In the following table, 6 single layers that contain chlorine are compared by their ionisation energy, energy above the bulk and mean nearest-neighbour distance, as calculated with PBE+D3(BJ) in GPAW 26.7.0.

```
crystal	ionisation energy (eV)	energy above the bulk (J/m²)	mean nearest-neighbour distance (Å)
ZrSnN2Cl2	7.07	0.257	2.312
CuCl	5.80	0.253	2.170
Li2ReCl6	6.53	0.207	2.406
ZnCdCl4	7.82	0.197	2.511
MgCdCl4	7.96	0.191	2.540
LiBiCl4	7.44	0.176	2.635
```

The highest ionisation energy belongs to MgCdCl4 (7.96 eV), the lowest to CuCl (5.80 eV). A larger mean nearest-neighbour distance tends to go with a higher ionisation energy, although the relation is not strict. The tendency does not hold for Li2ReCl6 and ZrSnN2Cl2: Li2ReCl6 has the larger mean nearest-neighbour distance of the two, 2.406 Å against 2.312 Å, but its ionisation energy, 6.53 eV, is lower than that of ZrSnN2Cl2, 7.07 eV.